# Volume per atom and density for a set of crystals of space group Cmmm

The table below lists the volume per atom and density of 14 crystals of space group Cmmm, all calculated with PBEsol in VASP 6.6.1.

| crystal | volume per atom (Å³) | density (g/cm³) |
|---|---|---|
| InCuF4 | 13.659 | 5.2 |
| Mg4TeSeS2 | 20.268 | 3.8 |
| Hf3TiS8 | 18.608 | 6.2 |
| AlCuF4 | 11.988 | 3.8 |
| RuPbO4 | 12.465 | 8.3 |
| HfTi2Pb3Se9 | 25.854 | 6.9 |
| Cs2Pb2BrCl5 | 36.388 | 4.3 |
| Zn3SnS4 | 17.592 | 5.2 |
| MoS2O9 | 11.380 | 3.7 |
| MnNiF4 | 11.764 | 4.5 |
| Fe2Ni9Pd | 10.916 | 9.5 |
| ScZr2InN4 | 11.865 | 7.0 |
| LaSn2 | 27.772 | 7.5 |
| Al6CuPt3Rh2 | 13.703 | 10.3 |

The density ranges from 3.7 g/cm³ for MoS2O9 up to 10.3 g/cm³ for Al6CuPt3Rh2. There is no clear link between the volume per atom and the density among these crystals.

We can work out the density from two numbers: the mean atomic mass and the volume per atom. Dividing the first by the second, with u and Å³ as units, and then multiplying by 1.6605 gives g/cm³. Among the crystals in the table, 3 contain fluorine. Their mean density is 4.5 g/cm³, whereas the mean for the others is 6.6 g/cm³. The volume per atom of InCuF4 is 13.659 Å³, very close to the 13.703 Å³ of Al6CuPt3Rh2. Their density, on the other hand, is quite different, at 5.2 g/cm³ and 10.3 g/cm³.